**Computed mean nearest-neighbour distance, density and formation energy for crystals that contain sulfur**

The table below collects the mean nearest-neighbour distance, density and formation energy for 19 crystals that contain sulfur, computed with PET-OMAD-S in UPET 0.3.1. Keep in mind that the mean atomic mass is not an output of the calculations, because the formula fixes it.

```
crystal               mean atomic mass (u)  mean nearest-neighbour distance (Å)  density (g/cm³)  formation energy (eV/atom)
Ti3SiS8 (R-3m)                          36                               2.3517              3.2                     -1.1311
Sc2SeS2 (I-4m2)                         47                               2.4985              3.3                     -1.6467
Rb2S (Pnma)                             68                               3.2543              3.3                     -1.0189
Mg2ScTaS6 (Fm-3m)                       47                               2.5848              3.5                     -0.7800
MgZnSeS (Cc)                            50                               2.3894              3.7                     -1.0199
Mg4TeSeS2 (Cmmm)                        46                               2.6929              3.8                     -1.1893
ZrS2 (Pa-3)                             52                               2.5654              4.2                     -1.3484
Zn2SeS (Cm)                             60                               2.3533              4.8                     -0.7393
CdAg2SnS4 (Pmn2_1)                      72                               2.4514              5.0                     -0.3522
ZnCu2PbS4 (I-4)                         66                               2.3114              5.4                     -0.3880
Zn2Cd2Te3S (Cm)                         96                               2.5473              5.6                     -0.4318
Zn2SeS (R-3m)                           60                               2.5538              5.9                     -0.4774
Sn4Se3S (Pmmm)                          93                               2.9282              6.0                     -0.4443
Zn2CdHg3Se3S3 (P31m)                    98                               2.4405              6.6                     -0.4260
InAgSeS (R3m)                           83                               2.7078              6.8                     -0.3532
HfWS4 (Imma)                            82                               2.4394              7.2                     -1.0203
ZnHg3TeSe2S (Amm2)                     123                               2.5616              7.4                     -0.2397
CdPb3S4 (R-3m)                         108                               2.8628              7.4                     -0.5424
Hg2SeS (P-4m2)                         128                               2.5772              7.9                     -0.1905
```

Most of the time, the crystal with the higher density is also the one with the higher mean atomic mass. Take ZrS2 and Rb2S, though. The density of ZrS2 is higher, 4.2 g/cm³ to 3.3 g/cm³, but its mean atomic mass, at 52 u, is lower than the 68 u of Rb2S. Look at the volumes per atom, 34.063 Å³ for Rb2S and 20.561 Å³ for ZrS2. Density is mean atomic mass over that volume, so the extra room in Rb2S outweighs its heavier atoms and makes it the less dense crystal. Of all the crystals here, Hg2SeS gives the highest density, 7.9 g/cm³, and Ti3SiS8 the lowest density, 3.2 g/cm³. If we take just the 3 crystals that contain mercury, their density averages 7.3 g/cm³, against 4.9 g/cm³ for the other crystals.